**Poisson's ratio, elastic constant C44, elastic constant C11 and elastic constant C12 of crystals that contain barium**

The table below lists Poisson's ratio, elastic constant C44, elastic constant C11 and elastic constant C12 for 6 crystals that contain barium. All values were calculated with PBE+SOC in SIESTA 5.4.2.

```
crystal                    Poisson's ratio  C44 (GPa)  C11 (GPa)  C12 (GPa)
BaO (rock salt)                     0.2645      38.30      125.9         43
BaS (rock salt)                     0.2563      18.57       94.1         17
BaSe (rock salt)                    0.2530      16.07       85.3         14
BaZrO3 (cubic perovskite)           0.2374      85.62      294.9         75
BaTiO3 (cubic perovskite)           0.2232     126.62      288.2        103
BaSnO3 (cubic perovskite)           0.2112      89.49      249.7         65
```

The highest Poisson's ratio belongs to BaO, with 0.2645. The lowest belongs to BaSnO3, with 0.2112. Crystals with a higher elastic constant C44 mostly have a lower Poisson's ratio. It is a tendency, not a strict rule.

Against this, BaO has a higher elastic constant C44 than BaSe (38.30 GPa against 16.07 GPa). Its Poisson's ratio, 0.2645, is higher than that of BaSe, 0.2530. The mean Poisson's ratio is 0.2579 for the 3 crystals that have the rock-salt structure. It is 0.2239 for all others.